The following table summarizes the maximum atomic spin moment and density of states near the Fermi level of 10 point defects in crystals that contain iron, as calculated with CP2K at the LDA level. Prior to these calculations, all structures were relaxed at the PBEsol level.

```
crystal	crystal structure	defect	max. spin moment of an atom (μB)	DOS within 0.4 eV of the Fermi level (states/eV per atom)
YFe2Si2	I4/mmm	In-doped, cell of 25 atoms	0.000	0.93
CrFeB4	P-6m2	B vacancy (site 1 of 2), cell of 23 atoms	0.688	0.52
FeCoB2	Amm2	25% Ni, +2% biaxial strain in the (100) plane	1.109	0.60
Fe3Ge	P6_3/mmc	Ni-doped, cell of 24 atoms	2.258	0.80
YFe3	R-3m	11.1% Co	2.308	0.98
FeBi2	I4/mcm	Cd-doped, cell of 24 atoms	2.658	0.88
AlFe3	Cu3Au type	Fe-on-Al antisite, cell of 32 atoms	2.683	0.77
Fe11Si5	Pm-3m	Ge-doped, cell of 32 atoms	2.718	0.83
FeNi3	Cu3Au type	25% Zn	2.899	0.78
MnFeNi6	Fm-3m	Zn-doped, cell of 32 atoms	3.288	0.85
```

When the maximum atomic spin moment is compared with the density of states near the Fermi level, no clear pattern emerges. The density of states near the Fermi level ranges from 0.52 states/eV per atom for the B vacancy in CrFeB4 to 0.98 states/eV per atom for YFe3 with 11.1% Co.